Calculated degree of spin polarisation near the Fermi level, maximum atomic spin moment and density of states near the Fermi level of 12 crystals that contain cobalt (r2SCAN, GPAW 26.7.0). The crystal structures had been relaxed with PBEsol before these calculations.

| crystal | structure | degree of spin polarisation (%) | max. spin moment of an atom (μB) | DOS within 0.2 eV of the Fermi level (states/eV per atom) |
|---|---|---|---|---|
| Co2SiGe | Pmn2_1 | 2.7 | 0.574 | 0.26 |
| Al2CoPt | P4/mmm | 24.2 | 0.990 | 0.26 |
| FeCoB2 | Pmc2_1 | 45.2 | 1.522 | 0.36 |
| Al3Co4Ge | Pmmm | 53.9 | 0.631 | 0.37 |
| Co3Ge2 | P-6m2 | 55.8 | 1.344 | 0.88 |
| GaFe3Co4 | P4/mmm | 61.3 | 3.039 | 0.18 |
| HfCo | CsCl type | 64.0 | 1.313 | 0.40 |
| GaCo4Ni3 | P4/mmm | 69.5 | 1.867 | 0.82 |
| Fe2CoPt | I4/mmm | 69.7 | 2.982 | 0.87 |
| MnCoSb | half-Heusler | 72.8 | 3.459 | 0.56 |
| CoPt | CsCl type | 79.4 | 2.137 | 0.81 |
| Mn3GaCo4 | P4/mmm | 86.0 | 2.983 | 0.58 |

The maximum atomic spin moment is largest for MnCoSb (3.459 μB) and smallest for Co2SiGe (0.574 μB). Degree of spin polarisation near the Fermi level and maximum atomic spin moment tend to rise together. Compared with GaFe3Co4, CoPt has the higher degree of spin polarisation near the Fermi level (79.4 % against 61.3 %), yet its maximum atomic spin moment of 2.137 μB is smaller than the 3.039 μB of GaFe3Co4.